The table lists the volume per atom and formation energy of 9 crystals that contain arsenic, calculated with PBEsol+D3(BJ) in GPAW 26.7.0.

| crystal | volume per atom (Å³) | formation energy (eV/atom) |
|---|---|---|
| Ga3AsP2 (P-4m2) | 20.9 | −0.312 |
| GaAlAs2 (P3m1) | 22.4 | −0.301 |
| Al4SbAs2P (Pmm2) | 23.1 | −0.294 |
| AlGaIn2As3P (Cm) | 24.0 | −0.224 |
| ZnSnAs2 (R3m) | 24.1 | −0.069 |
| ZnSnAs2 (I-42d) | 24.2 | −0.102 |
| AlGaIn2As4 (P-42m) | 24.7 | −0.209 |
| AlIn2Sb2As (P3m1) | 29.4 | −0.059 |
| In2SbAs (R3m) | 30.1 | −0.046 |

The volume per atom is mostly larger where the formation energy is higher, though not in every case. ZnSnAs2 (R3m) and AlGaIn2As4 run against this tendency: ZnSnAs2 (R3m) has the higher formation energy (−0.069 eV/atom against −0.209 eV/atom), yet its volume per atom is smaller (24.1 Å³ against 24.7 Å³). Of the crystals listed, In2SbAs has the largest volume per atom (30.1 Å³) and Ga3AsP2 the smallest volume per atom (20.9 Å³). Averaged over the 3 crystals that contain antimony, the volume per atom is 27.5 Å³, against 23.4 Å³ for the rest.